Calculated quantities: band gap and mean nearest-neighbour distance. Set: 12 films that contain tellurium. Method: r2SCAN. Program: VASP.

| crystal | crystal structure | film | band gap (eV) | mean nearest-neighbour distance (Å) |
|---|---|---|---|---|
| Cd4TeSeS2(010) | Cm | 4.3 Å | 2.7 | 2.5228 |
| ZnCdHgTe3(100) | Imm2 | 9.0 Å | 1.4 | 2.7052 |
| Pb2TeSe(110) | P4mm | 6.3 Å | 1.4 | 2.8850 |
| Ge4SnTe4Se(11-20) | R3m | 6.3 Å | 0.8 | 2.6496 |
| TaTe4(110) | P4/mcc | 18.4 Å | 0.0 | 2.8552 |
| Cd2TeSe(11-20) | P3m1 | 4.4 Å | 2.6 | 2.6327 |
| CdPb4Te4S(11-20) | R3m | 6.6 Å | 0.5 | 2.8541 |
| CdTe(10-10) | wurtzite | 4.0 Å | 2.1 | 2.7708 |
| ZnCdTe2(100) | Pmn2_1 | 4.5 Å | 2.8 | 2.6224 |
| GaHgSbTe(11-20) | R3m | 8.9 Å | 1.0 | 2.6660 |
| GaIn2Te3(100) | C2/m | 6.4 Å | 0.0 | 2.9106 |
| GaSnTe2(110) | P4/mmm | 15.2 Å | 0.0 | 2.9909 |

The mean nearest-neighbour distance is almost equal for Ge4SnTe4Se(11-20) (2.6496 Å) and Cd2TeSe(11-20) (2.6327 Å). The band gap, however, differs clearly: 0.8 eV against 2.6 eV. Crystals with a larger mean nearest-neighbour distance mostly have a smaller band gap.

The tendency does not hold for CdTe(10-10) compared with Ge4SnTe4Se(11-20). Although the mean nearest-neighbour distance of CdTe(10-10) is larger (2.7708 Å against 2.6496 Å), its band gap, 2.1 eV, is larger than the 0.8 eV of Ge4SnTe4Se(11-20). The comparison of Pb2TeSe(110) with CdPb4Te4S(11-20) gives a further deviation. Although the mean nearest-neighbour distance of Pb2TeSe(110) is larger (2.8850 Å against 2.8541 Å), the band gap of Pb2TeSe(110) is larger (1.4 eV against 0.5 eV).